Computed values for point defects in crystals that contain magnesium: maximum atomic spin moment and maximum shift of a host atom

This table gives 9 point defects in crystals that contain magnesium and their maximum atomic spin moment and maximum shift of a host atom. All values come from PBE calculations run in VASP 6.6.1.

```
crystal     crystal structure                                               defect  max. spin moment of an atom (μB)  max. shift of a host atom (Å)
MgGa2O4                spinel                  Mg-on-Ga antisite, cell of 28 atoms                              0.09                            0.1
Mg2AlGa3O8                 Cm    Mg-on-Ga antisite (4-fold site), cell of 28 atoms                              0.09                            0.1
MgVPBr                 P4/mmm                   V-on-Mg antisite, cell of 32 atoms                              2.60                            0.1
Mg3ZnO4                 Pm-3m                         Zn vacancy, cell of 31 atoms                              0.13                            0.1
Mg5Zn2O7                 C2/m                         Zn vacancy, cell of 27 atoms                              0.26                            0.2
MgCr2O4              I4_1/amd                         Cr vacancy, cell of 27 atoms                              2.71                            0.3
MgZnO2                   Cmmm                         Mg vacancy, cell of 31 atoms                              0.30                            0.3
Mg2As2O7                 C2/m                     H interstitial, cell of 34 atoms                              0.31                            0.4
MgMnS2                     Cm  S vacancy (next to 3 Mg and 2 Mn), cell of 31 atoms                              4.17                            0.5
```

The table holds 3 crystals that contain zinc. The mean maximum atomic spin moment is 0.23 μB for these and 1.66 μB for the rest. Most crystals with a larger maximum atomic spin moment also show a larger maximum shift of a host atom. The V-on-Mg antisite in MgVPBr goes against this tendency when set beside the Zn vacancy in Mg5Zn2O7. Its maximum atomic spin moment is larger (2.60 μB against 0.26 μB). Its maximum shift of a host atom is smaller (0.1 Å against 0.2 Å).